**Record of density of states near the Fermi level and lattice parameter a for crystals of space group P4mm**

Runs in CP2K with rev-vdW-DF2 gave the density of states near the Fermi level and lattice parameter a of the 10 crystals of space group P4mm listed in the table. Mean atomic masses were taken from the formulas, not from the calculations.

```json
[
  {"crystal": "Ba2VBiN4", "DOS within 0.2 eV of the Fermi level (states/eV per atom)": 0.160, "mean atomic mass (u)": 74, "a (Å)": 4.07},
  {"crystal": "CuSnO2", "DOS within 0.2 eV of the Fermi level (states/eV per atom)": 0.302, "mean atomic mass (u)": 54, "a (Å)": 3.87},
  {"crystal": "CuSn3O4", "DOS within 0.2 eV of the Fermi level (states/eV per atom)": 0.212, "mean atomic mass (u)": 60, "a (Å)": 3.89},
  {"crystal": "Sb4PI", "DOS within 0.2 eV of the Fermi level (states/eV per atom)": 0.506, "mean atomic mass (u)": 107, "a (Å)": 3.92},
  {"crystal": "NiPtSi2", "DOS within 0.2 eV of the Fermi level (states/eV per atom)": 0.268, "mean atomic mass (u)": 77, "a (Å)": 3.31},
  {"crystal": "ScInPI", "DOS within 0.2 eV of the Fermi level (states/eV per atom)": 0.093, "mean atomic mass (u)": 79, "a (Å)": 3.69},
  {"crystal": "Cd3SnTe2Se2", "DOS within 0.2 eV of the Fermi level (states/eV per atom)": 0.252, "mean atomic mass (u)": 109, "a (Å)": 4.27},
  {"crystal": "Al5Ni3CuRu", "DOS within 0.2 eV of the Fermi level (states/eV per atom)": 0.329, "mean atomic mass (u)": 48, "a (Å)": 2.97},
  {"crystal": "V2TeI2O", "DOS within 0.2 eV of the Fermi level (states/eV per atom)": 0.957, "mean atomic mass (u)": 83, "a (Å)": 3.88},
  {"crystal": "Ba2VSbN4", "DOS within 0.2 eV of the Fermi level (states/eV per atom)": 0.231, "mean atomic mass (u)": 63, "a (Å)": 4.11}
]
```

The highest density of states near the Fermi level in the table was found for V2TeI2O, at 0.957 states/eV per atom. The lowest density of states near the Fermi level was that of ScInPI, at 0.093 states/eV per atom. Comparing the lattice parameter a with the density of states near the Fermi level gave no clear pattern for this set.

Although the lattice parameter a was almost equal for Sb4PI and V2TeI2O (3.92 Å, 3.88 Å), the density of states near the Fermi level was 0.506 states/eV per atom for Sb4PI and 0.957 states/eV per atom for V2TeI2O. Averaged over the 3 crystals that contain iodine, the density of states near the Fermi level was 0.519 states/eV per atom, against 0.251 states/eV per atom for the rest.